# Crystals of space group R3: calculated band gaps

This table collects calculated band gaps for 9 crystals of space group R3, obtained with SCAN in GPAW. The structures were not relaxed with the method used here but with r2SCAN. The mean atomic mass is given by the composition and needs no calculation.

```
crystal,mean atomic mass (u),band gap (eV)
Y3AlO6,38.97,5.20
Y2AlInO6,41.56,4.44
ZnCdSi2O6,33.00,3.57
YAlIn2O6,44.15,2.91
KNaNb2O6,34.39,2.90
Ge7Te6Se,96.64,0.54
Ge5Sn3,89.91,0.00
Co4Si3Ge,49.08,0.00
Si5Sn3,62.07,0.00
```

Crystals with a larger band gap tend to have a lower mean atomic mass. An exception appears when Y3AlO6 is compared with ZnCdSi2O6. With a band gap of 5.20 eV against 3.57 eV, Y3AlO6 has the larger band gap, while its mean atomic mass (38.97 u) is higher than that of ZnCdSi2O6 (33.00 u).

Another exception concerns Y2AlInO6 and KNaNb2O6. The band gap of Y2AlInO6 is larger (4.44 eV against 2.90 eV), but its mean atomic mass is higher (41.56 u against 34.39 u for KNaNb2O6). For the 5 crystals that contain oxygen, the mean band gap is 3.80 eV, against 0.14 eV for the rest.